# Crystals of space group Imm2 that contain silicon compared by band gaps

Using VASP 6.6.1 with PBE, we calculated the band gaps of 8 crystals of space group Imm2 that contain silicon. Here are the numbers. We list the mean atomic mass for reference. It is taken from the formula rather than computed.

<table>
<tr><th>crystal</th><th>mean atomic mass (u)</th><th>band gap (eV)</th></tr>
<tr><td>SiO2</td><td>20</td><td>5.52</td></tr>
<tr><td>Si3Ge5O16</td><td>29</td><td>2.26</td></tr>
<tr><td>SiC</td><td>20</td><td>1.27</td></tr>
<tr><td>Si5Ge</td><td>36</td><td>0.59</td></tr>
<tr><td>SiGe5</td><td>65</td><td>0.14</td></tr>
<tr><td>Zn5Ag2SiTe8</td><td>99</td><td>0.04</td></tr>
<tr><td>NiSi2</td><td>38</td><td>0.00</td></tr>
<tr><td>Si2SnB3</td><td>35</td><td>0.00</td></tr>
</table>

The mean atomic mass and the band gap mostly move in opposite directions here. A crystal with a higher mean atomic mass usually has a smaller band gap. For SiGe5 against Si2SnB3 it works the other way: the higher mean atomic mass belongs to SiGe5 (65 u against 35 u), but the band gap of SiGe5 is larger (0.14 eV against 0.00 eV).